# Calculated defect formation energy and gap between filled and empty levels for point defects in crystals that contain selenium

Below are 10 point defects in crystals that contain selenium. For each, the table gives defect formation energy and gap between filled and empty levels, calculated with r2SCAN in VASP.

| crystal | crystal structure | defect | defect formation energy (eV) | gap between filled and empty levels (eV) |
|---|---|---|---|---|
| Zr2Sn2SeS7 | Cm | Sn interstitial, cell of 25 atoms | −0.24 | 0.000 |
| Cr4AlCuSe8 | F-43m | Cr vacancy, cell of 27 atoms | 3.56 | 0.000 |
| Ga2BiSe4 | P4/nnc | Cu interstitial, cell of 29 atoms | 1.69 | 0.000 |
| Zn4CdTeSe4 | R3m | Li interstitial, cell of 31 atoms | 0.18 | 0.000 |
| Cu2HgSnSe4 | I-42m | Se-on-Sn antisite, cell of 32 atoms | 2.38 | 0.093 |
| WSeS | – | S-on-W antisite, sheet, cell of 36 atoms | 5.59 | 0.533 |
| MgPbTeSe | R3m | Te-on-Pb antisite, cell of 28 atoms | 2.14 | 0.700 |
| MgCdSeS | P3m1 | Mg-on-Cd antisite, cell of 36 atoms | −1.58 | 2.086 |
| Zn2SeS | P3m1 | S-on-Se antisite (site 1 of 2), cell of 32 atoms | −0.29 | 2.088 |
| BaSc2Se4O12 | P-1 | Se interstitial, cell of 39 atoms | 2.49 | 2.640 |

In this table, gap between filled and empty levels and defect formation energy show no clear relation. All defects here are neutral. Energies refer to atoms exchanged with the pure elements.